Films that contain tantalum: work function and density of states near the Fermi level

The table below holds 11 films that contain tantalum. Its columns give the work function and density of states near the Fermi level. The values come from calculations with PBEsol in SIESTA. The crystal structures were relaxed beforehand with PBE.

```
crystal         crystal structure                    film  work function (eV)  DOS within 0.2 eV of the Fermi level (states/eV per atom)
ScTaC2(11-20)                R-3m                   6.4 Å               3.245                                                      0.188
TaSiC2(10-10)              P6_3mc                  11.1 Å               3.809                                                      0.286
Zr2TaN3(10-10)                  –  8 Å, Ta at the surface               3.482                                                      0.329
Ta2NbC3(001)               I4/mmm                   6.7 Å               3.585                                                      0.373
HfTa3NbC5(100)                  –  9 Å, Hf at the surface               3.439                                                      0.409
TaWN2(11-20)                 P3m1                   9.2 Å               3.657                                                      0.438
TaAl3(100)                      –  8 Å, Al at the surface               4.181                                                      0.515
TaC(11-20)                WC type                   9.2 Å               3.877                                                      0.551
Ta2WSi6(001)                 C222                  13.1 Å               4.048                                                      0.574
TaNi2(110)                 I4/mmm                  11.2 Å               4.424                                                      0.579
TaNbAsP(010)                 Imm2                   6.8 Å               4.507                                                      0.595
```

The highest density of states near the Fermi level in the table is that of TaNbAsP(010). The lowest is that of ScTaC2(11-20). A larger work function usually means a higher density of states near the Fermi level in this table. The link is a tendency, not an exact one.

An exception appears with TaSiC2(10-10) and HfTa3NbC5(100). Of the two, TaSiC2(10-10) has the larger work function: 3.809 eV versus 3.439 eV. Its density of states near the Fermi level, however, is lower: 0.286 states/eV per atom versus 0.409 states/eV per atom. Split the table into two groups. The 5 crystals that contain carbon average 0.361 states/eV per atom in density of states near the Fermi level. The rest average 0.505 states/eV per atom.